# Films with (11-20) faces that contain tin: electron affinity and ionisation energy

15 films with (11-20) faces that contain tin, electron affinity and ionisation energy. All values calculated with PBEsol in VASP.

| crystal | crystal structure | film | electron affinity (eV) | ionisation energy (eV) |
|---|---|---|---|---|
| GeSn4Te4Se(11-20) | R3m | 4.3 Å | 3.87 | 4.5 |
| SnC(11-20) | wurtzite | 7.1 Å, H-capped | 2.17 | 4.8 |
| ZnSnTeSe(11-20) | R3m | 4.1 Å | 3.54 | 5.0 |
| Ge3Sn(11-20) | P3m1 | 4.2 Å, H-capped | 2.87 | 5.4 |
| CdSnP2(11-20) | P3m1 | 6.2 Å | 5.14 | 5.3 |
| Ge2SnSe3(11-20) | P3m1 | 4.0 Å | 3.86 | 4.8 |
| HgSnN2(11-20) | R3m | 5.4 Å | 5.00 | 5.1 |
| SnPb4TeS4(11-20) | R3m | 4.2 Å | 3.24 | 4.6 |
| MgSnPbSe3(11-20) | P3m1 | 6.2 Å | 4.17 | 4.5 |
| Sn2TeS(11-20) | R-3m | 8.5 Å | 3.89 | 4.5 |
| Sn(11-20) | R-3 | 12.7 Å, H-capped | 4.28 | 4.3 |
| Ge2SnS3(11-20) | P3m1 | 5.8 Å | 4.02 | 4.5 |
| SnPb4Se5(11-20) | R-3m | 4.3 Å | 3.34 | 4.7 |
| Li2CdGe2Sn(11-20) | R3m | 4.5 Å | 3.62 | 3.8 |
| SnGeSiC(11-20) | R3m | 7.4 Å | 4.42 | 4.6 |

Sorting by electron affinity gives no clear pattern in ionisation energy. The ionisation energy of Ge3Sn(11-20), 5.4 eV, is the highest in the table. That of Li2CdGe2Sn(11-20), 3.8 eV, is the lowest.